Table of elemental crystals with their computed volume per atom and density

Let's start with the table. It holds the volume per atom and density of 9 elemental crystals, all computed with PBEsol+D3(BJ) in VASP 6.6.1.

```
crystal  structure  volume per atom (Å³)  density (g/cm³)
I             Immm                  34.3             6.14
Sb            R-3m                  28.3             7.13
Sn          I4/mmm                  25.4             7.76
Sb             bcc                  24.9             8.10
Hf             hcp                  20.8            14.28
Rh         diamond                  19.6             8.71
Ti             fcc                  15.8             5.04
Si        I4_1/amd                  14.5             3.21
Ni             hcp                  10.1             9.61
```

Knowing the density of a crystal here doesn't let you guess its volume per atom. There is no clear pattern between them. To get the density, take the mean atomic mass in u, divide by the volume per atom in Å³, and multiply by 1.6605. The answer is in g/cm³. Of all the crystals here, I has the largest volume per atom, at 34.3 Å³, and Ni has the smallest, at 10.1 Å³.